**Table of lattice parameter a and Fermi velocity for crystals of the CsCl type**

We use Quantum ESPRESSO 7.5 to calculate, with PBEsol, the lattice parameter a and Fermi velocity of 15 crystals of the CsCl type. The table collects the results.

| crystal | a (Å) | mean Fermi velocity (×10⁵ m/s) |
|---|---|---|
| BaCa | 4.63 | 2.5 |
| BiSb | 3.84 | 13.1 |
| YAs | 3.53 | 3.7 |
| YCu | 3.42 | 5.9 |
| NaS | 3.35 | 5.1 |
| HfPd | 3.28 | 5.7 |
| TiTa | 3.23 | 3.7 |
| HfRh | 3.23 | 5.7 |
| TiNb | 3.22 | 4.0 |
| AlAu | 3.17 | 10.5 |
| LiNb | 3.09 | 4.9 |
| VRu | 2.97 | 3.1 |
| CuSi | 2.97 | 11.9 |
| FeRu | 2.92 | 3.8 |
| ZnO | 2.64 | 1.5 |

BaCa has the largest lattice parameter a in the table, 4.63 Å, and ZnO has the smallest lattice parameter a, 2.64 Å. The lattice parameter a does not follow the Fermi velocity in any clear way across these crystals.